Computed Fermi velocity, lattice parameter a and maximum zone-centre phonon frequency without LO shift for crystals with the zinc-blende structure

The table lists the Fermi velocity, lattice parameter a and maximum zone-centre phonon frequency without LO shift of 9 crystals with the zinc-blende structure, all calculated with PBE in CP2K 2026.2.

| crystal | mean Fermi velocity (×10⁵ m/s) | a (Å) | max. phonon at Γ, no LO shift (cm⁻¹) |
|---|---|---|---|
| VN | 2.38 | 4.43 | 525 |
| FeN | 3.65 | 4.23 | 624 |
| TaN | 3.88 | 4.74 | 374 |
| CoN | 4.82 | 4.26 | 612 |
| ZrN | 6.60 | 4.97 | 469 |
| TaC | 7.03 | 4.81 | 623 |
| SnPb | 7.65 | 6.88 | 137 |
| GePb | 7.80 | 6.46 | 173 |
| PtGe | 9.09 | 5.64 | 222 |

Of all entries, PtGe shows the highest Fermi velocity (9.09 ×10⁵ m/s), while VN shows the lowest (2.38 ×10⁵ m/s). Crystals with a higher Fermi velocity tend to have a larger lattice parameter a as well. PtGe and SnPb run against this trend: PtGe has the higher Fermi velocity (9.09 ×10⁵ m/s against 7.65 ×10⁵ m/s), yet its lattice parameter a is smaller, 5.64 Å against 6.88 Å.